We look at 9 crystals of space group P1 that contain nitrogen. Their minimum optical phonon frequency, longitudinal speed of sound, lattice parameter b and lattice parameter c were calculated with PET-OMat-S. The code was UPET.

<table>
<tr><th>crystal</th><th>min. optical phonon at Γ (cm⁻¹)</th><th>longitudinal speed of sound (km/s)</th><th>b (Å)</th><th>c (Å)</th></tr>
<tr><td>Si9Ge3N16</td><td>148.0</td><td>9.9</td><td>7.92</td><td>7.94</td></tr>
<tr><td>Mg3CdSi2Ge2N8</td><td>125.2</td><td>7.9</td><td>5.48</td><td>6.64</td></tr>
<tr><td>Mg4ZrSi2SnN8</td><td>131.9</td><td>7.8</td><td>5.71</td><td>6.70</td></tr>
<tr><td>Mg3Si2Ge2SnN8</td><td>116.7</td><td>7.5</td><td>5.53</td><td>6.66</td></tr>
<tr><td>YSc2InN4</td><td>121.7</td><td>7.4</td><td>6.59</td><td>6.61</td></tr>
<tr><td>YSc2GaN4</td><td>115.2</td><td>7.3</td><td>6.46</td><td>6.54</td></tr>
<tr><td>Mg4HfSi2SnN8</td><td>118.2</td><td>7.2</td><td>5.69</td><td>6.69</td></tr>
<tr><td>Zn4Si2GeSnN8</td><td>116.5</td><td>7.2</td><td>5.50</td><td>6.48</td></tr>
<tr><td>HfZn4Si2GeN8</td><td>111.1</td><td>6.8</td><td>5.50</td><td>6.49</td></tr>
</table>

The highest longitudinal speed of sound in the table belongs to Si9Ge3N16. The lowest belongs to HfZn4Si2GeN8. As a rule, a higher minimum optical phonon frequency comes with a higher longitudinal speed of sound. The rule is not strict. Compare Mg4HfSi2SnN8 with YSc2GaN4. Mg4HfSi2SnN8 has the higher minimum optical phonon frequency: 118.2 cm⁻¹ against 115.2 cm⁻¹. Its longitudinal speed of sound is lower, though: 7.2 km/s against 7.3 km/s.

Calculations of this kind leave one question open: can all these crystals be made? Some exist only on paper.